**Minimum direct gaps in a set of crystals with the rock-salt structure**

We used FLEUR with PBE to calculate the minimum direct gaps of 14 crystals with the rock-salt structure. The table shows what came out. All crystal structures come from an earlier relaxation with r2SCAN. The mean atomic mass column is simply worked out from each formula.

\begin{tabular}{lrr}
\hline
crystal & mean atomic mass (u) & minimum direct gap (eV) \\
\hline
LiF & 13 & 9.40 \\
SrSe & 83 & 2.80 \\
BaTe & 132 & 2.03 \\
BaO & 77 & 2.12 \\
RbI & 106 & 3.84 \\
BaSe & 108 & 2.24 \\
RbCl & 60 & 4.96 \\
CsI & 130 & 3.92 \\
AgCl & 72 & 3.00 \\
CsCl & 84 & 4.95 \\
KCl & 37 & 5.19 \\
LiCl & 21 & 6.46 \\
KI & 83 & 3.94 \\
NaCl & 29 & 5.21 \\
\hline
\end{tabular}

LiF comes out with the largest minimum direct gap in the table, 9.40 eV, while BaTe has the smallest, 2.03 eV. Most of the time, the crystals whose mean atomic mass is higher are the ones whose minimum direct gap is smaller. CsI and BaO depart from this pattern. The mean atomic mass is higher for CsI (130 u) than for BaO (77 u), yet the minimum direct gap of CsI, at 3.92 eV, is larger than the 2.12 eV found for BaO. The series KI 3.94 eV, RbI 3.84 eV, CsI 3.92 eV swaps one element for the next one down its group, and the minimum direct gap goes up at some steps and down at others.